Calculated formation energy and band gap for crystals of space group R-3m that contain oxygen

The values in the table were obtained from PBEsol calculations in Quantum ESPRESSO and cover the formation energy and band gap of 10 crystals of space group R-3m that contain oxygen. The mean atomic mass was taken from the chemical formula and was not calculated.

| crystal | mean atomic mass (u) | formation energy (eV/atom) | band gap (eV) |
|---|---|---|---|
| ZnPtO2 | 73 | -0.8267 | 0.0 |
| Ba2In2HgO6 | 73 | -1.4491 | 0.3 |
| LaZnPO | 63 | -1.9207 | 1.1 |
| Ba3As2O8 | 53 | -2.3092 | 4.2 |
| ZnPdO2 | 51 | -0.7754 | 0.0 |
| Sr3V2O8 | 38 | -2.9508 | 3.6 |
| SnSiO4 | 35 | -1.9927 | 2.8 |
| SrCa3O4 | 34 | -2.9876 | 3.4 |
| Mg4ZnO5 | 24 | -2.5018 | 3.4 |
| Al2CO | 20 | -1.2939 | 0.6 |

On the whole, the band gap was smaller where the formation energy was higher, although the tendency was not strict. Comparing Ba3As2O8 with SrCa3O4 went against the tendency: the formation energy of Ba3As2O8 was higher (-2.3092 eV/atom against -2.9876 eV/atom), yet its band gap was larger (4.2 eV against 3.4 eV).